We calculated the change in volume per atom, gap between filled and empty levels and distance to the site's neighbours of 8 sulfur-doped crystals that contain selenium with PBEsol, using Quantum ESPRESSO, and collect the results in the table below.

```
crystal   crystal structure                     defect  change in volume (%)  gap between filled and empty levels (eV)  mean distance to neighbours (Å)
La2SeO2               P-3m1  S-doped, cell of 30 atoms                 -0.74                                      2.37                             3.06
ZnCd3Se4              P-43m  S-doped, cell of 32 atoms                 -0.85                                      0.61                             2.49
Pb6Te5Se               P2/m  S-doped, cell of 24 atoms                 -1.47                                      0.38                             3.08
FeSe2                  Pnnm  S-doped, cell of 24 atoms                 -1.08                                      0.36                             2.33
PbSe              rock salt  S-doped, cell of 32 atoms                 -0.59                                      0.14                             3.00
Y2HSe2I                Pmm2  S-doped, cell of 24 atoms                 -0.86                                      0.14                             2.90
ZrSiSe               P4/nmm  S-doped, cell of 24 atoms                 -0.92                                      0.00                             2.66
Hg3Te2Se              I-4m2  S-doped, cell of 30 atoms                 -0.81                                      0.00                             2.59
```

The change in volume per atom ranges from -1.47 % for S-doped Pb6Te5Se to -0.59 % for S-doped PbSe. We find no evident connection between the distance to the site's neighbours and the change in volume per atom for this set of crystals.